# Films with (110) faces: work function, surface energy and density of states near the Fermi level

The following table collects the calculated work function, surface energy and density of states near the Fermi level of 14 films with (110) faces. The calculations were carried out in VASP at the r2SCAN level.

```json
[
  {"crystal": "VO2(110)", "crystal structure": "P4_2/mnm", "film": "6.4 Å", "work function (eV)": 5.5, "surface energy (J/m²)": 0.34, "DOS within 0.2 eV of the Fermi level (states/eV per atom)": 0.17},
  {"crystal": "Sc5As4Se(110)", "crystal structure": "I4/m", "film": "18.1 Å", "work function (eV)": 3.8, "surface energy (J/m²)": 1.22, "DOS within 0.2 eV of the Fermi level (states/eV per atom)": 0.24},
  {"crystal": "NiRu2Si2Ge(110)", "crystal structure": "P4/mmm", "film": "8.4 Å", "work function (eV)": 4.8, "surface energy (J/m²)": 1.10, "DOS within 0.2 eV of the Fermi level (states/eV per atom)": 0.45},
  {"crystal": "ThGe2(110)", "crystal structure": "I4_1/amd", "film": "7.1 Å", "work function (eV)": 3.8, "surface energy (J/m²)": 0.89, "DOS within 0.2 eV of the Fermi level (states/eV per atom)": 0.45},
  {"crystal": "TiAu4(110)", "crystal structure": "I4/m", "film": "13.7 Å", "work function (eV)": 5.0, "surface energy (J/m²)": 1.27, "DOS within 0.2 eV of the Fermi level (states/eV per atom)": 0.50},
  {"crystal": "AlRe2B2(110)", "crystal structure": "Cmmm", "film": "8.8 Å", "work function (eV)": 4.8, "surface energy (J/m²)": 3.01, "DOS within 0.2 eV of the Fermi level (states/eV per atom)": 0.54},
  {"crystal": "TiNbGe4(110)", "crystal structure": "F222", "film": "8.6 Å", "work function (eV)": 4.1, "surface energy (J/m²)": 1.83, "DOS within 0.2 eV of the Fermi level (states/eV per atom)": 0.65},
  {"crystal": "NbAlRu2(110)", "crystal structure": "P4/mmm", "film": "6.5 Å", "work function (eV)": 4.7, "surface energy (J/m²)": 2.49, "DOS within 0.2 eV of the Fermi level (states/eV per atom)": 0.70},
  {"crystal": "V3GeN(110)", "crystal structure": "Cmcm", "film": "11.5 Å", "work function (eV)": 3.9, "surface energy (J/m²)": 2.35, "DOS within 0.2 eV of the Fermi level (states/eV per atom)": 0.74},
  {"crystal": "ScZn(110)", "crystal structure": "CsCl type", "film": "14.0 Å", "work function (eV)": 3.9, "surface energy (J/m²)": 1.46, "DOS within 0.2 eV of the Fermi level (states/eV per atom)": 0.97},
  {"crystal": "Ti2AlCu(110)", "crystal structure": "Pmmm", "film": "9.2 Å", "work function (eV)": 4.3, "surface energy (J/m²)": 1.89, "DOS within 0.2 eV of the Fermi level (states/eV per atom)": 1.02},
  {"crystal": "Nb8Au(110)", "crystal structure": "I4/mmm", "film": "13.7 Å", "work function (eV)": 4.5, "surface energy (J/m²)": 2.64, "DOS within 0.2 eV of the Fermi level (states/eV per atom)": 1.09},
  {"crystal": "NiRu(110)", "crystal structure": "P4/mmm", "film": "7.3 Å", "work function (eV)": 5.0, "surface energy (J/m²)": 2.81, "DOS within 0.2 eV of the Fermi level (states/eV per atom)": 1.59},
  {"crystal": "Th(110)", "crystal structure": "fcc", "film": "5.3 Å", "work function (eV)": 3.0, "surface energy (J/m²)": 1.32, "DOS within 0.2 eV of the Fermi level (states/eV per atom)": 1.84}
]
```

The highest density of states near the Fermi level in the table belongs to Th(110), with 1.84 states/eV per atom, and the lowest to VO2(110), with 0.17 states/eV per atom. A higher density of states near the Fermi level goes, as a rule, with a higher surface energy. Of Th(110) and AlRe2B2(110), it is Th(110) that has the higher density of states near the Fermi level (1.84 states/eV per atom, against 0.54 states/eV per atom for AlRe2B2(110)). Its surface energy, however, is lower: 1.32 J/m² against 3.01 J/m².